Calculated minimum direct gaps of crystals that contain bismuth

Listed below are 14 crystals that contain bismuth together with their minimum direct gaps, as calculated with revTPSS in VASP 6.6.1. These calculations start from structures previously relaxed with PBEsol. It should be kept in mind that the mean atomic mass follows from the formula alone and is not a computed result.

| crystal | minimum direct gap (eV) | mean atomic mass (u) |
|---|---|---|
| KLiBi2O6 (R32) | 0.33 | 56.00 |
| NaLiBi2O6 (R32) | 0.69 | 54.39 |
| ScAlBi2O6 (P4/mmm) | 1.06 | 58.59 |
| AgBiS2 (R-3m) | 1.19 | 95.24 |
| InBiO3 (R-3) | 1.67 | 74.36 |
| GaInBi2O6 (R3) | 1.69 | 69.85 |
| Li2NbBiO6 (R-3) | 1.91 | 41.18 |
| Ca2NbBiO6 (Pmm2) | 2.03 | 47.80 |
| Sr2NbBiO6 (Pmm2) | 2.12 | 57.31 |
| Ba2NbBiO6 (Pmm2) | 2.30 | 67.25 |
| Sc2AlBiO6 (R3) | 2.59 | 42.19 |
| TaNbBi2O8 (Pm) | 2.62 | 68.32 |
| AlBiO3 (R-3) | 3.43 | 56.79 |
| K2NaBiF6 (P4/mmm) | 3.46 | 42.42 |

The minimum direct gap is largest for K2NaBiF6 (3.46 eV) and smallest for KLiBi2O6 (0.33 eV). No clear connection between the minimum direct gap and the mean atomic mass emerges from these data. Although Sc2AlBiO6 and TaNbBi2O8 share nearly the same minimum direct gap (2.59 eV versus 2.62 eV), they differ clearly in mean atomic mass, at 42.19 u and 68.32 u. Averaged over the 3 crystals that contain lithium, the minimum direct gap is 0.98 eV, compared with 2.20 eV for the remaining ones.